### Formation energy, density and mean nearest-neighbour distance computed for crystals of space group Imm2

Calculations with rev-vdW-DF2 in VASP were carried out for 15 crystals of space group Imm2, and the resulting formation energy, density and mean nearest-neighbour distance are tabulated below.

| crystal | formation energy (eV/atom) | density (g/cm³) | mean nearest-neighbour distance (Å) |
|---|---|---|---|
| GeSn2C2 | 0.87 | 6.3 | 2.1237 |
| GeSn3C2 | 0.66 | 6.3 | 2.2790 |
| Si4Ge2SnC3 | 0.23 | 4.2 | 2.0375 |
| TiSi2C3 | 0.21 | 3.4 | 1.8042 |
| ZrSi4Ge2C3 | 0.09 | 4.3 | 2.0257 |
| W3MoTe8 | -0.10 | 9.1 | 2.7347 |
| TiMo3Te8 | -0.32 | 7.4 | 2.7370 |
| Nb3WTe8 | -0.34 | 7.8 | 2.7750 |
| InB7N8 | -0.55 | 3.1 | 1.5042 |
| B4PN3 | -0.74 | 2.2 | 1.5084 |
| Ta3MoSe8 | -0.77 | 8.1 | 2.5847 |
| ScB7N8 | -0.78 | 2.5 | 1.4992 |
| W2SeS3 | -0.86 | 8.1 | 2.4367 |
| ReMo3S8 | -0.88 | 5.7 | 2.4018 |
| W3MoS8 | -0.99 | 7.0 | 2.4136 |

The mean nearest-neighbour distance and the formation energy do not appear to be related in any clear way here.